**Calculated band gap and lattice parameter a of crystals of space group Fm-3m that contain oxygen**

For 15 crystals of space group Fm-3m that contain oxygen, the band gap and lattice parameter a were calculated with PBEsol, using Quantum ESPRESSO 7.5. The results are given in the table below.

| crystal | band gap (eV) | a (Å) |
|---|---|---|
| SrHf2PbO6 | 3.071 | 8.22 |
| TaSnPb2O6 | 0.000 | 8.15 |
| TiAlBi2O6 | 0.000 | 7.68 |
| AgW2O6 | 0.000 | 7.67 |
| SrTi2PbO6 | 1.945 | 7.81 |
| Ba2TaInO6 | 4.360 | 8.27 |
| SrZr2PbO6 | 2.963 | 8.27 |
| Sr2ZnMoO6 | 2.043 | 7.90 |
| Mg2ZrTiO6 | 1.170 | 7.87 |
| Ba2TiMoO6 | 0.000 | 7.99 |
| Sr2FeBiO6 | 0.000 | 8.12 |
| Ca2TiSnO6 | 3.279 | 7.86 |
| Ba2ScSnO6 | 0.000 | 8.29 |
| Ba2ZrTiO6 | 2.375 | 8.14 |
| Sr2TiTaO6 | 0.000 | 7.92 |

In this set of crystals, the band gap does not follow the lattice parameter a in any recognizable way. Among these crystals, the lattice parameter a of Ba2ScSnO6 is the largest, at 8.29 Å. That of AgW2O6 is the smallest, at 7.67 Å.

Calculations of this kind do not show whether all of these crystals can be made, and some of them exist only on paper.